### Calculated mean nearest-neighbour distance, layer spacing and effective hole mass for sheets that contain selenium

I calculated the mean nearest-neighbour distance, layer spacing and effective hole mass of 7 sheets that contain selenium with rev-vdW-DF2 in VASP, and the table below lists the results.

| crystal | form | mean nearest-neighbour distance (Å) | layer spacing (Å) | hole mass (mₑ) |
|---|---|---|---|---|
| GaInSe2 | 2 layers | 2.58 | 8.199 | 2.334 |
| W3Se2S4 | 2 layers | 2.44 | 6.365 | 1.251 |
| AlSe | 3 layers | 2.47 | 5.506 | 1.075 |
| MoTeSe | 3 layers | 2.61 | 6.785 | 0.878 |
| GeSnSeS | 3 layers | 2.57 | 5.468 | 0.461 |
| Sn3Se2S4 | 2 layers | 2.62 | 5.973 | 0.366 |
| BiSb3Te5Se | 2 layers | 2.98 | 10.146 | 0.238 |

GaInSe2 has the largest effective hole mass in the table, 2.334 mₑ, and BiSb3Te5Se the smallest, 0.238 mₑ. On the whole, the effective hole mass is smaller where the mean nearest-neighbour distance is larger. Compare GaInSe2 with AlSe: the first has the larger mean nearest-neighbour distance (2.58 Å against 2.47 Å) and still the larger effective hole mass (2.334 mₑ against 1.075 mₑ). The mean nearest-neighbour distance hardly differs between GaInSe2 (2.58 Å) and GeSnSeS (2.57 Å), while the effective hole mass does, 2.334 mₑ against 0.461 mₑ.